Listed below are the maximum zone-centre phonon frequency without LO shift, formation energy and isotopically pure lattice thermal conductivity at 300 K of 10 crystals of space group Imm2. The values were calculated with VASP at the PBEsol level. Unlike the other quantities, the mean atomic mass is fixed by the chemical formula and requires no calculation.

```
crystal,mean atomic mass (u),"max. phonon at Γ, no LO shift (cm⁻¹)",formation energy (eV/atom),"lattice thermal conductivity at 300 K, single isotopes (W/(m K))"
B3PN2,15.2,992.33,-0.6294,209
Si9Sn,37.1,498.35,0.0469,35
AlIn2N3,49.8,671.47,-0.4822,65
AlGa2N3,34.7,699.89,-0.9125,126
ZnCd2S3,64.4,315.74,-0.6755,11
In3Sb2As,110.5,208.08,-0.1013,10
ZnCd2Te3,112.2,177.54,-0.3801,5
Ga3SbP2,65.5,362.21,-0.2692,27
AlGaInAs3,72.7,356.77,-0.2969,17
Ga3P2N,47.5,577.59,-0.3501,45
```

No crystal deviates from the common order: the sequence by isotopically pure lattice thermal conductivity at 300 K is the same as the sequence by maximum zone-centre phonon frequency without LO shift. A mean maximum zone-centre phonon frequency without LO shift of 735.32 cm⁻¹ is found for the 4 crystals that contain nitrogen, and of 319.78 cm⁻¹ for the others. With 992.33 cm⁻¹, the maximum zone-centre phonon frequency without LO shift of B3PN2 is the highest in the set. The lowest maximum zone-centre phonon frequency without LO shift, 177.54 cm⁻¹, is calculated for ZnCd2Te3.